The table below lists the calculated effective electron mass, volume per atom, effective hole mass and band gap of 11 crystals that contain cadmium. All values were obtained with PBE in the unnamed code. The band gaps given by PBE generally fall below the measured ones.

```
crystal              electron mass (mₑ)  volume per atom (Å³)  hole mass (mₑ)  band gap (eV)
Sc2Zn2CdO6 (R3m)                   0.37                 13.22             0.9          1.292
Zn2In2CdO6 (R3m)                   0.11                 13.98             1.2          0.435
NbVZnCdO7 (P1)                     1.83                 14.57             2.5          2.864
CdSn2O3 (C2/m)                     0.42                 18.67             1.8          1.080
ZnCdSiS4 (Imma)                    0.16                 19.91             1.2          0.571
CdS (P3m1)                         0.12                 26.02             0.3          1.055
Zn4Cd3HgSe8 (R3m)                  0.05                 26.65             0.1          0.374
Mg2ZnCd3Se5S (P3m1)                0.13                 27.16             0.3          0.907
MgZnCdHgSe4 (Aem2)                 0.07                 27.58             0.2          0.626
Mg2Cd2TeSe3 (P3m1)                 0.12                 30.06             0.4          0.926
CdPbTe2 (P-4m2)                    0.25                 42.46             0.6          0.563
```

Of all the entries, NbVZnCdO7 shows the largest band gap and Zn4Cd3HgSe8 the smallest: 2.864 eV against 0.374 eV. Broadly speaking, effective electron mass and band gap increase together in this table.

The tendency does not hold everywhere. For CdPbTe2, the effective electron mass is 0.25 mₑ, above the 0.12 mₑ of CdS, but the band gap of CdPbTe2, 0.563 eV, is smaller than that of CdS, 1.055 eV. ZnCdSiS4 and Mg2Cd2TeSe3 form another exception: ZnCdSiS4 has the larger effective electron mass (0.16 mₑ against 0.12 mₑ), yet its band gap of 0.571 eV is smaller than the 0.926 eV of Mg2Cd2TeSe3. For the 4 members of the table that contain oxygen, the mean band gap comes to 1.418 eV. The other crystals reach a mean of 0.717 eV.